**Calculated Poisson's ratio, bulk modulus and Young's modulus of crystals that contain osmium**

Each row of the table is one of 13 crystals that contain osmium, and the columns give its Poisson's ratio, bulk modulus and Young's modulus. The numbers were calculated in MACE with MACE-MPA-0.

```
crystal	structure	Poisson's ratio	bulk modulus (GPa)	Young's modulus (GPa)
NbOsO4	Cmmm	0.41	214.89	115
TiOsSb	P31m	0.38	141.89	104
LiMgOs2O6	R32	0.35	169.54	148
RbOs2Se6	Fd-3m	0.32	37.79	41
Os4GeSn3	R3	0.31	175.67	199
ZrOs	CsCl type	0.31	235.48	269
MnCoOsSi	F-43m	0.30	218.76	257
Ru2Os2GeSn3	P1	0.30	160.37	196
Ba2GaOsO6	Fm-3m	0.29	133.26	165
HfOs	CsCl type	0.29	235.67	298
OsTeSe	Pmn2_1	0.28	150.43	195
YOs4P12	Im-3	0.27	196.52	269
OsAsP	Pmn2_1	0.23	203.99	326
```

The highest Poisson's ratio here is that of NbOsO4, 0.41, and the lowest is that of OsAsP, 0.23. The Poisson's ratio and the Young's modulus mostly move in opposite directions: a higher Poisson's ratio usually comes with a lower Young's modulus. Compare ZrOs with OsTeSe. Although ZrOs has the higher Poisson's ratio (0.31, against 0.28), its Young's modulus of 269 GPa is higher than the 195 GPa of OsTeSe. A further exception is Os4GeSn3. Its Poisson's ratio is higher than that of Ba2GaOsO6 (0.31 against 0.29), but its Young's modulus is higher (199 GPa against 165 GPa). Of the crystals in the table, 3 contain oxygen. Their Poisson's ratio averages 0.35, while the other crystals average 0.30.